For 10 crystals that contain oxygen, the band gaps were calculated with WC using Elk 10.4.9, and the results are collected in the following table. Before these calculations, all structures were relaxed with PBEsol. The mean atomic mass in the table is not a result of the calculations but follows from the formula.

| crystal | structure | band gap (eV) | mean atomic mass (u) |
|---|---|---|---|
| Li3BrO | Pm-3m | 4.332 | 23.34 |
| Al2O3 | R3m | 4.084 | 20.39 |
| LaAlO3 | R-3c | 3.960 | 42.78 |
| NaNbO3 | R3m | 2.467 | 32.78 |
| TiO2 | P4_2/mnm | 1.846 | 26.62 |
| NaCu3O2 | R-3m | 1.309 | 40.94 |
| BaPbO2 | R-3m | 0.000 | 94.13 |
| In2O | Pn-3m | 0.000 | 81.88 |
| Ag2O | Pn-3m | 0.000 | 77.25 |
| NiO | P4_2/mmc | 0.000 | 37.35 |

Where the band gap is larger, the mean atomic mass is mostly lower. An exception to the tendency is found in LaAlO3 and TiO2, where the band gap is larger for LaAlO3 (3.960 eV versus 1.846 eV) while the mean atomic mass of LaAlO3 is higher (42.78 u versus 26.62 u).